This table gives 8 hydrogen interstitials in crystals that contain phosphorus with their maximum shift of a host atom and defect formation energy, calculated in UPET with PET-MAD-S 1.6.

| crystal | crystal structure | defect | max. shift of a host atom (Å) | defect formation energy (eV) |
|---|---|---|---|---|
| Al3Ga3As2P4 | Pmm2 | H interstitial, cell of 25 atoms | 0.524 | 1.358 |
| KSrNbPO6 | F-43m | H interstitial, cell of 41 atoms | 0.386 | 1.787 |
| Ga2PN | R3m | H interstitial, cell of 29 atoms | 0.728 | 0.159 |
| InBP2 | R3m | H interstitial, cell of 29 atoms | 0.693 | 0.175 |
| Zn3P2 | P4_2/nmc | H interstitial, cell of 41 atoms | 0.710 | 0.957 |
| Cd2AsP3 | C2 | H interstitial, cell of 25 atoms | 0.634 | 0.795 |
| AlGaIn4P6 | Cm | H interstitial, cell of 37 atoms | 0.534 | 1.039 |
| GaIn4Sb3P2 | R3m | H interstitial, cell of 31 atoms | 0.531 | 1.220 |

- The highest defect formation energy belongs to the H interstitial in KSrNbPO6 (1.787 eV), the lowest defect formation energy to the H interstitial in Ga2PN (0.159 eV).
- Maximum shift of a host atom tends to be smaller where defect formation energy is higher.
- Compare the H interstitial in Zn3P2 and the H interstitial in InBP2. The H interstitial in Zn3P2 has a higher defect formation energy (0.957 eV vs 0.175 eV), but its maximum shift of a host atom is larger: 0.710 Å vs 0.693 Å.

The defects are neutral. Their energies are for atoms exchanged with the pure elements.